The table below lists the elastic constant C11 and elastic constant C33 of 6 crystals that contain gallium, as calculated with PET-MAD-S 1.6 in UPET.

| crystal | structure | C11 (GPa) | C33 (GPa) |
|---|---|---|---|
| LuGaO3 | R3 | 315.3 | 219.1 |
| AlGa4InAs6 | P3m1 | 115.2 | 138.8 |
| Y4AlGa3N8 | P-4 | 269.4 | 131.9 |
| La2GaAu4Sb | R-3m | 75.0 | 95.1 |
| GaIn2H9 | P-3m1 | 90.4 | 79.6 |
| NaGaTe2 | I4/mcm | 32.7 | 73.4 |

The elastic constant C33 is highest for LuGaO3, with 219.1 GPa, and lowest for NaGaTe2, with 73.4 GPa. As a rule, those crystals whose elastic constant C33 is higher also have an elastic constant C11 that is higher. An exception is AlGa4InAs6 compared with Y4AlGa3N8. Its elastic constant C33 is higher: 138.8 GPa versus 131.9 GPa. Its elastic constant C11 is lower: 115.2 GPa versus 269.4 GPa.